Computed formation energy, lattice parameter a and density for crystals of space group Cmm2 that contain arsenic

The formation energy, lattice parameter a and density shown here for 8 crystals of space group Cmm2 that contain arsenic come from PBEsol calculations run in the unnamed code. Unlike the other columns, the mean atomic mass is simply worked out from each formula.

| crystal | formation energy (eV/atom) | a (Å) | density (g/cm³) | mean atomic mass (u) |
|---|---|---|---|---|
| Mg2Sb3AsO12 | -1.75 | 6.5262 | 5.783 | 38 |
| Zn3CrAs2Cl2 | -0.28 | 8.0172 | 4.961 | 59 |
| Cu3AsSe2S2 | -0.18 | 7.5344 | 5.224 | 61 |
| Ca2Eu2As2O | -1.72 | 6.4635 | 5.609 | 79 |
| AlGa3Bi2As2 | -0.08 | 8.4565 | 6.184 | 100 |
| Al2In2Sb3As | -0.12 | 8.7749 | 5.002 | 90 |
| AlGa3As2N2 | -0.25 | 7.1182 | 5.309 | 52 |
| AlGa3Sb2As2 | -0.20 | 8.3329 | 5.098 | 79 |

In most cases, the crystals with a higher formation energy also show a larger lattice parameter a. Compare Cu3AsSe2S2 with Zn3CrAs2Cl2. Although the formation energy of Cu3AsSe2S2 is higher (-0.18 eV/atom against -0.28 eV/atom), its lattice parameter a is smaller, at 7.5344 Å against 8.0172 Å.